**Table of density, formation energy, mean nearest-neighbour distance and maximum zone-centre phonon frequency without LO shift for crystals that contain aluminium**

This exercise uses calculated data for 11 crystals that contain aluminium. The table gives density, formation energy, mean nearest-neighbour distance and maximum zone-centre phonon frequency without LO shift, obtained with r2SCAN in VASP.

| crystal | structure | density (g/cm³) | formation energy (eV/atom) | mean nearest-neighbour distance (Å) | max. phonon at Γ, no LO shift (cm⁻¹) |
|---|---|---|---|---|---|
| AlBSbAs | R3m | 4.6 | 0.29 | 2.331 | 557 |
| AlSb | rock salt | 5.2 | 0.04 | 2.865 | 162 |
| Al3Cu | P4/mmm | 4.1 | -0.10 | 2.639 | 304 |
| AlIn2Sb3 | Imm2 | 5.2 | -0.25 | 2.729 | 303 |
| AlWSe4 | Cmmm | 6.5 | -0.38 | 2.481 | 355 |
| Al3SbAs2 | Imm2 | 3.9 | -0.48 | 2.492 | 355 |
| AlInP2 | R3m | 3.7 | -0.53 | 2.410 | 424 |
| Al4AsP3 | P-43m | 2.7 | -0.71 | 2.385 | 429 |
| Sc3AlN4 | Pmmm | 4.2 | -1.93 | 2.166 | 699 |
| Al2Si2O7 | Fd-3m | 4.1 | -2.87 | 1.798 | 997 |
| TaAlO4 | Cmmm | 7.3 | -3.19 | 1.939 | 862 |

Next we compare the formation energy with the maximum zone-centre phonon frequency without LO shift. Crystals with a higher formation energy mostly have a lower maximum zone-centre phonon frequency without LO shift. AlBSbAs and AlWSe4 run against this tendency. Although AlBSbAs has the higher formation energy (0.29 eV/atom, compared with -0.38 eV/atom for AlWSe4), its maximum zone-centre phonon frequency without LO shift of 557 cm⁻¹ is higher than the 355 cm⁻¹ of AlWSe4. Of all the crystals, AlBSbAs has the highest formation energy, with 0.29 eV/atom. At the other end stands TaAlO4, with -3.19 eV/atom.